This section collects the density of states near the Fermi level and volume per atom of 13 crystals of space group Fmmm. Every value was obtained from r2SCAN calculations carried out in VASP 6.6.1.

```
crystal     DOS within 0.2 eV of the Fermi level (states/eV per atom)  volume per atom (Å³)
Rb2Cu3S4                                                         0.86                  24.0
Ti4Si3C                                                          0.45                  14.0
Re2W                                                             0.84                  15.2
Nb2W3                                                            0.51                  16.6
Nb3W2                                                            0.82                  17.0
AgSnPb                                                           0.38                  25.0
Pb2TeS                                                           0.16                  29.2
W3Mo2                                                            0.48                  15.9
Cs2PtSn2S4                                                       0.58                  33.3
Zn                                                               0.22                  14.8
Pt6Si2Ge                                                         0.25                  15.9
TiW2                                                             0.92                  15.8
MgSnPb                                                           0.46                  26.4
```

- Among all entries, the largest volume per atom is found for Cs2PtSn2S4 and the smallest volume per atom for Ti4Si3C, with values of 33.3 Å³ and 14.0 Å³ respectively.
- Here the density of states near the Fermi level varies without any evident dependence on the volume per atom.
- The volume per atom is nearly identical for W3Mo2 and TiW2, at 15.9 Å³ and 15.8 Å³, but their density of states near the Fermi level differs markedly, being 0.48 states/eV per atom and 0.92 states/eV per atom respectively.